The volume per atom and density of 8 crystals that contain nickel are shown below. They were computed with VASP 6.6.1 at the PBE level.

```json
[
  {"crystal": "Co3Ni5Ru2", "structure": "P-6m2", "volume per atom (Å³)": 11.619, "density (g/cm³)": 9.61},
  {"crystal": "Ni3Pt", "structure": "Cu3Au type", "volume per atom (Å³)": 12.205, "density (g/cm³)": 12.62},
  {"crystal": "Ni2W3", "structure": "P4/mmm", "volume per atom (Å³)": 14.021, "density (g/cm³)": 15.84},
  {"crystal": "NiAs", "structure": "NiAs type", "volume per atom (Å³)": 14.546, "density (g/cm³)": 7.63},
  {"crystal": "Al4CoNi", "structure": "P4/nmm", "volume per atom (Å³)": 15.189, "density (g/cm³)": 4.11},
  {"crystal": "CoNiMo4", "structure": "R-3m", "volume per atom (Å³)": 15.568, "density (g/cm³)": 8.91},
  {"crystal": "Ni3Ag2AuSn2", "structure": "Pmm2", "volume per atom (Å³)": 16.011, "density (g/cm³)": 10.71},
  {"crystal": "Hf2NiRu", "structure": "Cmmm", "volume per atom (Å³)": 16.617, "density (g/cm³)": 12.91}
]
```

- No clear link between the density and the volume per atom appears in these data.
- The density of a crystal equals its mean atomic mass over its volume per atom. If the mass is given in u and the volume in Å³, multiplying by 1.6605 yields g/cm³.
- Of the crystals in the table, Hf2NiRu has the largest volume per atom, at 16.617 Å³. Co3Ni5Ru2 has the smallest, at 11.619 Å³.